Listed in the table are the minimum direct gaps of 17 crystals that contain oxygen, computed with mBJ using the VASP code. The structures themselves come from an earlier relaxation with r2SCAN, not from the method used for the properties. The mean atomic mass was not obtained from the calculations but simply worked out from each formula.

```
crystal	structure	minimum direct gap (eV)	mean atomic mass (u)
KTaO3	cubic perovskite	4.22	53.61
Hf3GeO8	P-43m	6.16	61.34
LiSiBO4	I-4	9.56	15.69
Nb2MoO8	Cmm2	2.33	37.25
HfO2	Pca2_1	6.26	70.16
BaHf2PbO6	P4/mmm	4.74	79.75
V2MoO8	Cmm2	2.13	29.62
Pb3O4	Pbam	2.33	97.94
SrZr2PbO6	Cmmm	4.01	57.33
PbZrO3	cubic perovskite	3.48	69.28
Ba2TiPbO6	Pmm2	1.27	62.57
La2LuAlO6	P-6m2	5.19	57.58
MgZn2O3	Cm	3.28	33.84
HfWO5	Pm	2.21	63.19
HfO2	fluorite	5.83	70.16
Ba2TiSnO6	Fm-3m	3.62	53.72
SrPt2PbO6	P-6m2	2.51	78.10
```

Of all the crystals in the table, LiSiBO4 has the largest minimum direct gap, at 9.56 eV, and Ba2TiPbO6 the smallest minimum direct gap, at 1.27 eV. The minimum direct gap and the mean atomic mass seem to vary independently in this set of crystals, with no clear pattern linking them.